**Table of c-axis lattice thermal conductivity at 300 K and Grüneisen parameter for crystals of space group R-3m**

All values of c-axis lattice thermal conductivity at 300 K and Grüneisen parameter in this table come from PBEsol calculations performed with VASP on 9 crystals of space group R-3m.

| crystal | c-axis lattice thermal conductivity at 300 K (W/(m K)) | Grüneisen parameter at 300 K |
|---|---|---|
| TlBiS2 | 1 | 1.804 |
| InTlS2 | 1 | 1.776 |
| YTlTe2 | 1 | 1.561 |
| Ca2PBr | 2 | 1.543 |
| Ca2AsI | 1 | 1.513 |
| BaSiF6 | 4 | 1.410 |
| KYTe2 | 2 | 1.368 |
| KYSe2 | 2 | 1.364 |
| GaSb | 18 | 0.776 |

There is a general tendency for the c-axis lattice thermal conductivity at 300 K to be lower where the Grüneisen parameter is larger. An exception is BaSiF6: its Grüneisen parameter (1.410) is larger than that of KYSe2 (1.364), yet its c-axis lattice thermal conductivity at 300 K, 4 W/(m K), is higher than that of KYSe2 (2 W/(m K)).